**Crystals of three elements: density of states near the Fermi level and net spin moment per atom**

In this section I turn to 13 crystals of three elements. Their density of states near the Fermi level and net spin moment per atom, as listed below, come from calculations with PBEsol+U that I carried out in VASP 6.6.1. I did not relax the structures with the method used for the properties but beforehand, with PBEsol.

| crystal | structure | DOS within 0.2 eV of the Fermi level (states/eV per atom) | net moment per atom (μB) |
|---|---|---|---|
| SmMn2Si2 | I4/mmm | 1.104 | 1.851 |
| GdYGe2 | Amm2 | 0.521 | 1.813 |
| GdInPt4 | F-43m | 0.550 | 1.187 |
| VFeO4 | Cmmm | 0.088 | 0.833 |
| HoRu2Ge2 | I4/mmm | 0.532 | 0.819 |
| KFeF3 | cubic perovskite | 0.770 | 0.800 |
| ErYCu2 | Heusler | 0.569 | 0.757 |
| SrCoO3 | cubic perovskite | 0.550 | 0.651 |
| Sr2CrO4 | I4/mmm | 0.296 | 0.286 |
| RuBiO3 | cubic perovskite | 0.722 | 0.189 |
| TiRuO4 | Cmmm | 0.562 | 0.176 |
| TiVO4 | I-4m2 | 0.521 | 0.167 |
| TaVSe5 | I4mm | 0.492 | 0.149 |

The highest density of states near the Fermi level in the table belongs to SmMn2Si2 and the lowest to VFeO4. I have looked for a pattern linking net spin moment per atom and density of states near the Fermi level in these data and found none that is clear. Among the crystals that contain vanadium, of which there are 3, the density of states near the Fermi level averages 0.367 states/eV per atom, while among the rest it averages 0.618 states/eV per atom.